**Calculated shear modulus, longitudinal speed of sound and Debye temperature for crystals of space group Cm that contain antimony**

The following table gives calculated shear modulus, longitudinal speed of sound and Debye temperature for 7 crystals of space group Cm that contain antimony. The calculations used PET-OMat-S and were carried out with UPET 0.3.1.

```
crystal         shear modulus (GPa)  longitudinal speed of sound (km/s)  elastic Debye temperature (K)
Al4SbAsP2                      38.9                                6.09                            401
Ga4SbAsP2                      39.1                                4.89                            331
Al5Ga6InSb9As3                 29.0                                4.27                            266
Al4BiSb3                       25.6                                4.16                            249
In4SbAsP2                      25.1                                4.01                            239
In4SbPN2                       23.2                                3.99                            235
Cu3Sn2Sb2                      16.1                                3.41                            177
```

Within the table, the longitudinal speed of sound is highest for Al4SbAsP2, at 6.09 km/s, and lowest for Cu3Sn2Sb2, at 3.41 km/s. The ordering by the Debye temperature and the ordering by the longitudinal speed of sound coincide for every crystal in the table.

The data set includes crystals that exist only on paper. Whether each of them can be made is not something these calculations reveal.